Using PBE0@PBE in GPAW, the minimum direct gaps were calculated for 9 crystals of space group R-3m, and these values make up the table below. The crystal structures used here had already been relaxed with PBEsol before these calculations were carried out. While the other values come from the calculations, the mean atomic mass is fixed by the formula of each crystal.

| crystal | minimum direct gap (eV) | mean atomic mass (u) |
|---|---|---|
| YTlTe2 | 2.531 | 137.1 |
| SiGe | 2.111 | 50.4 |
| MgGeN2 | 4.842 | 31.2 |
| LiAlO2 | 9.144 | 16.5 |
| LiGaO2 | 6.645 | 27.2 |
| Cs2Cd2Br3Cl3 | 2.946 | 83.7 |
| Cs2O | 3.635 | 93.9 |
| Zn2AlIn3O8 | 4.024 | 45.0 |
| LiInO2 | 4.724 | 38.4 |

The minimum direct gap ranges from 2.111 eV for SiGe, which has the smallest minimum direct gap, up to 9.144 eV for LiAlO2, which has the largest minimum direct gap. The minimum direct gap and the mean atomic mass appear to be inversely linked, since a larger minimum direct gap generally comes with a lower mean atomic mass in this set.

Cs2O does not follow this trend, however: its minimum direct gap is larger than that of SiGe (3.635 eV against 2.111 eV), yet its mean atomic mass, 93.9 u, is higher than the 50.4 u of SiGe. Taking only the 3 crystals that contain lithium, the mean minimum direct gap is 6.838 eV, while for the remaining crystals it is 3.348 eV.